# Calculated bulk modulus, lattice parameter a and Young's modulus for crystals of space group P4_2/mnm that contain oxygen

For 6 crystals of space group P4_2/mnm that contain oxygen I calculated the bulk modulus, lattice parameter a and Young's modulus with PET-MAD-S 1.6, using UPET. The results are in the table below.

```
crystal,bulk modulus (GPa),a (Å),Young's modulus (GPa)
SiO2,289,4.187,529.58
TiO2,216,4.598,298.20
HfO2,223,4.824,280.52
SnO2,201,4.755,254.11
ZrO2,206,4.868,227.72
ZnO,138,5.501,95.43
```

Where the lattice parameter a is larger, the Young's modulus is usually lower. One exception is HfO2: its lattice parameter a is larger than that of SnO2 (4.824 Å against 4.755 Å), yet its Young's modulus is higher (280.52 GPa against 254.11 GPa). In the series TiO2 4.598 Å, ZrO2 4.868 Å, HfO2 4.824 Å, only one element changes, moving down its group, but the lattice parameter a neither rises nor falls all the way. Lattice parameter a ranges from 4.187 Å for SiO2 up to 5.501 Å for ZnO.